We calculated the Poisson's ratio and bulk modulus of 17 crystals that contain yttrium with PET-OMat-S, using UPET 0.3.1, and list them in the following table. The mean atomic mass is not a calculated result but follows from the chemical formula.

| crystal | structure | Poisson's ratio | bulk modulus (GPa) | mean atomic mass (u) |
|---|---|---|---|---|
| LaYRh6Sn4 | P6/mmm | 0.29 | 124.2 | 110 |
| YIn5N6 | C2/m | 0.27 | 164.9 | 62 |
| Y4MgScOs2 | R-3m | 0.40 | 78.2 | 101 |
| SrY2CoO5 | Immm | 0.29 | 111.0 | 45 |
| ErYInCd | F-43m | 0.32 | 57.1 | 121 |
| Y3Sc3InN7 | R3m | 0.23 | 166.7 | 44 |
| Y2TiGe2 | P4/mbm | 0.24 | 85.0 | 74 |
| LaYRh2As2 | Imm2 | 0.40 | 107.2 | 97 |
| LuYV2O8 | I-4 | 0.33 | 144.2 | 41 |
| Y2MgNiAg | Cmmm | 0.34 | 60.4 | 74 |
| YMgPt | P-62m | 0.34 | 82.6 | 103 |
| YSc2AlN4 | C2/m | 0.23 | 182.8 | 33 |
| Y3AlIn2N6 | P31m | 0.33 | 117.9 | 51 |
| ErY3Ni4Sb4 | P-43m | 0.23 | 92.3 | 96 |
| YPbBi2 | P4/mmm | 0.37 | 47.7 | 179 |
| Y3Sc2Al2N7 | R3m | 0.26 | 178.1 | 36 |
| YInB2N4 | Cm | 0.36 | 112.2 | 35 |

Of all entries, YSc2AlN4 has the highest bulk modulus, at 182.8 GPa, and YPbBi2 the lowest bulk modulus, at 47.7 GPa. In most cases, the higher the mean atomic mass, the lower the bulk modulus. LaYRh6Sn4 runs against this trend: its mean atomic mass is higher than that of Y2TiGe2 (110 u against 74 u), yet its bulk modulus is higher (124.2 GPa against 85.0 GPa). The mean bulk modulus is 153.8 GPa among the 6 crystals that contain nitrogen and 90.0 GPa among the rest.